Using UPET 0.3.1 and PET-OMat-S, I worked out the Young's modulus and lattice parameter a of 15 crystals of space group Pm-3n. The results are gathered in the table.

| crystal | Young's modulus (GPa) | a (Å) |
|---|---|---|
| Hf3Ge | 116.4 | 5.438 |
| MgNi3O4 | 95.6 | 5.387 |
| Nb3Sb | 141.8 | 5.319 |
| Ta3Ga | 123.8 | 5.198 |
| Nb3Ir | 277.6 | 5.176 |
| NbGe3 | 104.1 | 5.165 |
| LiTa3 | 119.0 | 5.162 |
| Ti3Ge | 123.4 | 5.045 |
| AgMo3 | 117.4 | 5.042 |
| AlMo3 | 251.7 | 4.960 |
| Mo3Ge | 290.1 | 4.955 |
| CoMo3 | 256.4 | 4.876 |
| V3Cu | 186.5 | 4.703 |
| Mn3Ga | 260.2 | 4.530 |
| Cr3Si | 360.5 | 4.514 |

The highest Young's modulus in the table belongs to Cr3Si, at 360.5 GPa, and the lowest to MgNi3O4, at 95.6 GPa. As a rule of thumb, the lattice parameter a and the Young's modulus pull in opposite directions here: where the lattice parameter a is larger, the Young's modulus tends to be lower.

The tendency does not hold for Nb3Sb compared with AgMo3. Although the lattice parameter a of Nb3Sb is larger (5.319 Å against 5.042 Å), its Young's modulus, 141.8 GPa, is higher than the 117.4 GPa of AgMo3. For Nb3Ir and NbGe3, the lattice parameters a of 5.176 Å and 5.165 Å are practically the same, while the Young's moduli of 277.6 GPa and 104.1 GPa differ clearly.